## On the substitution energy, distance to the site's neighbours and change in volume per atom of point defects in crystals that contain selenium

The 6 point defects in crystals that contain selenium in the following table are characterised by their substitution energy, distance to the site's neighbours and change in volume per atom, each value being the result of a calculation with PET-OMAD-S in UPET.

| crystal | crystal structure | defect | substitution energy (eV) | mean distance to neighbours (Å) | change in volume (%) |
|---|---|---|---|---|---|
| MgSc2Se4 | I4_1/amd | Cu-doped, cell of 28 atoms | 2.35 | 2.418 | −2.2 |
| CdPbSe2 | R-3m | Ag-doped, cell of 28 atoms | 1.24 | 2.899 | −2.5 |
| Hg2TeSe | R3m | Cu-doped, cell of 28 atoms | 0.28 | 2.483 | −2.8 |
| Sc2SeO2 | I4/mmm | Cl-doped, cell of 25 atoms | −0.41 | 3.306 | 0.4 |
| GaCuSe2 | P-4m2 | Zn-doped, cell of 32 atoms | −0.04 | 2.442 | −0.4 |
| CdSe | wurtzite | Re-doped, cell of 36 atoms | 4.75 | 2.406 | −0.7 |

Comparing the substitution energy with the distance to the site's neighbours, one finds that a higher substitution energy goes with a smaller distance to the site's neighbours in most of the table. A departure from this tendency is seen for Ag-doped CdPbSe2 and Zn-doped GaCuSe2. Of the two, Ag-doped CdPbSe2 has the higher substitution energy, 1.24 eV compared with −0.04 eV, whereas its distance to the site's neighbours, 2.899 Å, is larger than the 2.442 Å of Zn-doped GaCuSe2. The substitution energies range from −0.41 eV for Cl-doped Sc2SeO2 up to 4.75 eV for Re-doped CdSe.

Only neutral defects are treated, and each energy is for atoms exchanged with the pure elements.